Crystals of space group Pm-3m: density and volume per atom

The calculations used PBE as implemented in VASP. They were carried out for 13 crystals of space group Pm-3m. The table gives the resulting density and volume per atom. Unlike the other columns, the mean atomic mass is fixed by the formula.

```
crystal  density (g/cm³)  volume per atom (Å³)  mean atomic mass (u)
Sc3TeBr             4.53                  25.1                  68.5
Y4N                 4.97                  24.7                  73.9
Au3SbS3             8.76                  21.9                 115.5
PdPt3Ru            12.44                  21.2                 158.5
Cu4Re3             11.61                  16.6                 116.1
Be3SbP              3.92                  15.2                  36.0
MgPd3B3             6.21                  14.4                  53.7
Cr3PtC             10.56                  11.4                  72.6
Mg3TiN3             3.40                  11.4                  23.3
Al3InN4             5.31                   9.8                  31.5
VAl3N4              4.55                   8.6                  23.5
Si3N4               4.17                   8.0                  20.0
Cu2H3               5.75                   7.5                  26.0
```

PdPt3Ru has the highest density of the table, 12.44 g/cm³. Mg3TiN3 has the lowest, 3.40 g/cm³. In most pairs of crystals, the one with the higher density also has the higher mean atomic mass. Compare Cu2H3 with Sc3TeBr. Cu2H3 has the higher density of the two, 5.75 g/cm³ against 4.53 g/cm³. Its mean atomic mass is still lower, 26.0 u against 68.5 u. This pair is an exception. Comparison: Sc3TeBr against Cu2H3. The mean atomic mass is larger for Sc3TeBr. Its volume per atom is also larger, 25.1 Å³ against 7.5 Å³. Density equals mean atomic mass divided by volume per atom. The volume difference is the reason Sc3TeBr is less dense. A further counterexample is MgPd3B3 compared with Y4N. The density of MgPd3B3 is 6.21 g/cm³. The density of Y4N is 4.97 g/cm³. Even so, the mean atomic mass of MgPd3B3 is lower: 53.7 u for MgPd3B3 against 73.9 u for Y4N. The volume per atom of Y4N is 24.7 Å³. For MgPd3B3 it is 14.4 Å³. This difference outweighs the heavier atoms of Y4N. As a result, Y4N is less dense than MgPd3B3. Split the table into the 5 crystals that contain nitrogen and the others. The mean density is 4.48 g/cm³ in the first group. It is 7.97 g/cm³ in the second.

With PBE, volumes are usually slightly overestimated. This makes densities slightly too low.